We calculated the minimum direct gap, effective hole mass and effective electron mass of 9 crystals that contain lutetium with r2SCAN, using VASP, and collected the results in the table below. All structures had been relaxed with PBE before these calculations. No calculation was needed for the mean atomic mass. It is fixed by each formula.

| crystal | structure | mean atomic mass (u) | minimum direct gap (eV) | hole mass (mₑ) | electron mass (mₑ) |
|---|---|---|---|---|---|
| SrLuGaO4 | I4mm | 57 | 4.451 | 1.5 | 0.36 |
| Lu2Ge2O5 | P-3m1 | 64 | 1.261 | 1.6 | 0.44 |
| LuYO3 | R-3c | 62 | 4.331 | 0.8 | 0.49 |
| LuYAl2O6 | I-42m | 41 | 4.383 | 1.1 | 0.72 |
| LaLuAl2O6 | I-42m | 46 | 4.404 | 1.1 | 0.73 |
| LuYO3 | P-3m1 | 62 | 4.876 | 1.0 | 0.84 |
| LuTlSeS | R3m | 123 | 2.706 | 0.3 | 0.87 |
| LaLuO3 | I4/mcm | 72 | 3.457 | 0.7 | 0.90 |
| LuSc2AlO6 | R3 | 39 | 4.994 | 2.0 | 1.92 |

On the whole, the minimum direct gap drops as the mean atomic mass rises, though not in every case. LuYO3 (P-3m1) and LuYAl2O6 go against this. LuYO3 (P-3m1) has the higher mean atomic mass (62 u against 41 u), yet its minimum direct gap is larger (4.876 eV against 4.383 eV). Crystals that contain aluminium (3 of them) average 4.594 eV in minimum direct gap, against 3.514 eV for the remainder. LuSc2AlO6 has the largest minimum direct gap in the table, at 4.994 eV. Lu2Ge2O5 has the smallest minimum direct gap, at 1.261 eV.